Calculated lattice parameter a and density of crystals with the half-Heusler structure

Given below are lattice parameter a and density of 8 crystals with the half-Heusler structure, as calculated with CHGNet 0.3.0 using the chgnet package.

```
crystal,a (Å),density (g/cm³)
CaBrCl,6.96,3.06
GdPtSb,6.66,10.65
ScAuSn,6.52,8.63
ZrNiSn,6.16,7.64
MnCuSb,6.07,7.14
TaFeSb,5.99,11.07
LiZnAs,5.98,4.58
TiPtSi,5.89,8.81
```

No clear relation between the density and the lattice parameter a is seen in this table. CaBrCl has the largest lattice parameter a in the table, at 6.96 Å. TiPtSi has the smallest, at 5.89 Å.